**Results for scandium vacancies: outward shift of the neighbours, maximum shift of a host atom and defect formation energy**

We calculated the outward shift of the neighbours, maximum shift of a host atom and defect formation energy of 13 scandium vacancies with MACE-MPA-0, using MACE 0.3.16. The results are collected in the table.

| crystal | crystal structure | defect | mean outward shift of neighbours (Å) | max. shift of a host atom (Å) | defect formation energy (eV) |
|---|---|---|---|---|---|
| ScS | rock salt | Sc vacancy, cell of 31 atoms | -0.02 | 0.0 | -2.666 |
| ThSc3As4 | Pm-3m | Sc vacancy, cell of 31 atoms | 0.08 | 0.1 | 3.546 |
| Sc5Al2N7 | C2/m | Sc vacancy (site 2 of 3), cell of 41 atoms | 0.12 | 0.2 | 7.176 |
| Sc5AlInN7 | Cm | Sc vacancy (site 4 of 5), cell of 27 atoms | 0.13 | 0.2 | 7.351 |
| ScInN2 | P4/nmm | Sc vacancy, cell of 31 atoms | 0.13 | 0.2 | 6.647 |
| Sc2AlGaO6 | R3 | Sc vacancy (site 2 of 2), cell of 39 atoms | 0.16 | 0.3 | 11.431 |
| ScAgO2 | P6_3/mmc | Sc vacancy, cell of 31 atoms | 0.28 | 0.3 | 11.973 |
| Sc2SO2 | P6_3/mmc | Sc vacancy, cell of 29 atoms | 0.25 | 0.3 | 8.606 |
| MgSc2O4 | spinel | Sc vacancy, cell of 27 atoms | 0.27 | 0.4 | 12.690 |
| ScBiSO2 | P-6m2 | Sc vacancy, cell of 29 atoms | 0.41 | 0.5 | 8.434 |
| SrSc2ZrO6 | Pmc2_1 | Sc vacancy, cell of 39 atoms | 0.26 | 0.8 | 10.604 |
| MgSc2Se4 | spinel | Sc vacancy, cell of 27 atoms | 0.19 | 0.8 | 5.961 |
| LaYSc2O6 | R3 | Sc vacancy (site 1 of 2), cell of 29 atoms | 0.26 | 1.6 | 9.909 |

There was a general trend in the table for the defect formation energy to be higher when the outward shift of the neighbours was larger. An exception to this was found in the Sc vacancy in ScBiSO2 compared with the Sc vacancy in Sc2AlGaO6: 0.41 Å against 0.16 Å for the outward shift of the neighbours, which is larger for the Sc vacancy in ScBiSO2, but 8.434 eV against 11.431 eV for the defect formation energy, which is lower for the Sc vacancy in ScBiSO2.

The Sc vacancy in MgSc2O4 came out with the highest defect formation energy, 12.690 eV, while the Sc vacancy in ScS had the lowest defect formation energy, -2.666 eV. The 7 crystals that contain oxygen had a mean defect formation energy of 10.521 eV, the others one of 4.669 eV.